For 17 point defects in crystals that contain titanium, we calculated the distance to the site's neighbours, change in volume per atom, substitution energy and density of states near the Fermi level with PBEsol as implemented in the unnamed code.

```
crystal,crystal structure,defect,mean distance to neighbours (Å),change in volume (%),substitution energy (eV),DOS within 0.4 eV of the Fermi level (states/eV per atom)
TiAl,P4/mmm,"Ta-doped, cell of 32 atoms",2.8200,0.2,0.3,0.86
TiNbAl6,C2/m,"Ge-doped, cell of 24 atoms",2.8161,-0.4,0.0,0.28
Ti5Si3,P6_3/mcm,"Sb-doped, cell of 48 atoms",2.7864,1.2,0.9,0.72
Ti4Si5Ge3,C2,"Sb-doped, cell of 36 atoms",2.7678,1.4,0.8,0.35
Ti2Cu,I4/mmm,"Ni-doped, cell of 27 atoms",2.7335,-0.5,-0.5,0.73
Ti3Al5Co4,Pm,"Hf-doped, cell of 24 atoms",2.7329,1.7,0.2,0.76
TiSi2,Fddd,"Hf-doped, cell of 36 atoms",2.7139,1.3,0.4,0.35
TiTa2Si2,P4/mbm,"Sb-doped, cell of 30 atoms",2.7085,2.2,2.7,0.44
HfTi3Si4,Pm,"Ta-doped, cell of 32 atoms",2.6472,-0.9,0.6,0.38
TiNiSi2,Pmmm,"Co-doped, cell of 32 atoms",2.5841,0.0,0.1,0.53
TiS,WC type,"P-doped, cell of 54 atoms",2.4516,0.2,1.0,0.39
ZrHf2TiN4,C2/m,"S-doped, cell of 32 atoms",2.4254,3.0,2.6,0.37
TiV3O8,Cmmm,"P-doped, cell of 24 atoms",2.3059,12.1,5.7,0.38
HfTi7N4,Amm2,"S-doped, cell of 24 atoms",2.2570,4.2,1.8,0.51
HfTi2CN2,Imm2,"Sn-doped, cell of 30 atoms",2.2210,2.2,6.0,0.34
Hf2TiC3,Cmmm,"V-doped, cell of 24 atoms",2.2131,-0.8,1.2,0.20
TiN,rock salt,"Cr-doped, cell of 32 atoms",2.0758,-0.6,3.0,0.42
```

Crystals with a higher substitution energy tend to have a smaller distance to the site's neighbours. Sb-doped Ti5Si3 and Co-doped TiNiSi2 run against this tendency. Sb-doped Ti5Si3 has the higher substitution energy of the two (0.9 eV against 0.1 eV), yet its distance to the site's neighbours is larger (2.7864 Å against 2.5841 Å). Separating the 4 crystals that contain nitrogen from the rest gives mean substitution energy values of 3.4 eV and 1.0 eV, respectively. The highest substitution energy in the table belongs to Sn-doped HfTi2CN2, at 6.0 eV, and the lowest substitution energy to Ni-doped Ti2Cu, at -0.5 eV.

Each defect is neutral. The reported energies correspond to exchange of atoms with the pure elements.